### Films with (100) faces that contain tellurium, calculated work function and density of states near the Fermi level

Listed below are 9 films with (100) faces that contain tellurium with their work function and density of states near the Fermi level, as computed with PBE in GPAW.

| crystal | crystal structure | film | work function (eV) | DOS within 0.2 eV of the Fermi level (states/eV per atom) |
|---|---|---|---|---|
| AgTe2Se(100) | I4/mmm | 5.8 Å | 4.14 | 0.379 |
| Cd2SnTe3(100) | I4/mmm | 6.6 Å | 4.57 | 0.388 |
| Ti2TeO3(100) | – | 9 Å, Te at the surface | 4.64 | 0.423 |
| ZrSnTe(100) | P4/nmm | 10.3 Å | 4.31 | 0.450 |
| IrTe2(100) | C2/m | 10.1 Å | 4.73 | 0.514 |
| Nb2TeC(100) | Imm2 | 6.4 Å | 3.85 | 0.540 |
| ZrMoTe8(100) | P422 | 19.7 Å | 4.85 | 0.625 |
| ZrTe(100) | Pnma | 7.4 Å | 4.49 | 0.665 |
| HfWTe8(100) | P422 | 6.6 Å | 4.56 | 0.732 |

ZrMoTe8(100) has the largest work function in the table, 4.85 eV. The smallest value, 3.85 eV, belongs to Nb2TeC(100). No clear relation between the density of states near the Fermi level and the work function is apparent in the table.